**Crystals of three elements compared by basal-plane phonon-limited electron mobility at 300 K, c-axis phonon-limited hole mobility at 300 K, minimum direct gap and Debye temperature**

Below are basal-plane phonon-limited electron mobility at 300 K, c-axis phonon-limited hole mobility at 300 K, minimum direct gap and Debye temperature of 13 crystals of three elements, calculated with PBEsol using Quantum ESPRESSO. The mobility also draws on other calculations: HSE06 bands from VASP, and GGA electron–phonon couplings from Quantum ESPRESSO.

```
crystal	basal-plane phonon-limited electron mobility at 300 K (cm²/(V s))	c-axis phonon-limited hole mobility at 300 K (cm²/(V s))	minimum direct gap (eV)	elastic Debye temperature (K)
Cd2TeS (P-4m2)	675.02	59.1	0.401	180
Mg2TeS (P-4m2)	200.06	16.0	1.666	235
MgCdSe2 (R-3m)	163.34	12.1	0.747	300
Al2SbP (P-4m2)	602.86	435.2	0.548	366
CdGeN2 (R-3m)	961.34	100.9	0.967	480
AgPN2 (I-42d)	242.47	38.6	2.665	544
Y2AlN3 (P-3m1)	457.20	406.0	1.387	600
Al2InN3 (P-3m1)	454.57	77.1	2.930	782
Sc2GaN3 (I4/mmm)	342.44	96.1	0.397	789
Li2ZrN2 (P-3m1)	53.66	26.2	2.366	790
MgAl2C2 (P-3m1)	232.04	123.9	2.938	826
LiBC (P6_3/mmc)	371.04	107.7	1.353	1317
AlB3N4 (P-4m2)	273.02	44.8	3.322	1463
```

Where the c-axis phonon-limited hole mobility at 300 K is higher, the basal-plane phonon-limited electron mobility at 300 K is mostly higher as well. An exception: MgAl2C2 has a higher c-axis phonon-limited hole mobility at 300 K than Cd2TeS (123.9 cm²/(V s), 59.1 cm²/(V s)), and still its basal-plane phonon-limited electron mobility at 300 K is lower (232.04 cm²/(V s), 675.02 cm²/(V s)). The 3 crystals that contain cadmium have a mean basal-plane phonon-limited electron mobility at 300 K of 599.90 cm²/(V s), the others 322.94 cm²/(V s). CdGeN2 tops the table in basal-plane phonon-limited electron mobility at 300 K with 961.34 cm²/(V s), while Li2ZrN2 sits at the bottom with 53.66 cm²/(V s).